Crystals of the CsCl type, calculated lattice parameter a and density

Below are lattice parameter a and density for 8 crystals of the CsCl type. These are calculated values, obtained with TM in VASP 6.6.1.

\begin{tabular}{lrr}
\hline
crystal & a (Å) & density (g/cm³) \\
\hline
CuPd & 2.97 & 10.8 \\
GaRu & 3.00 & 10.5 \\
CoCu & 2.79 & 9.3 \\
CoNi & 2.78 & 9.1 \\
FeCo & 2.81 & 8.6 \\
AlRu & 2.98 & 8.0 \\
TiZn & 4.39 & 6.3 \\
MnAl & 2.92 & 5.5 \\
\hline
\end{tabular}

In this table the density and the lattice parameter a show no clear relation.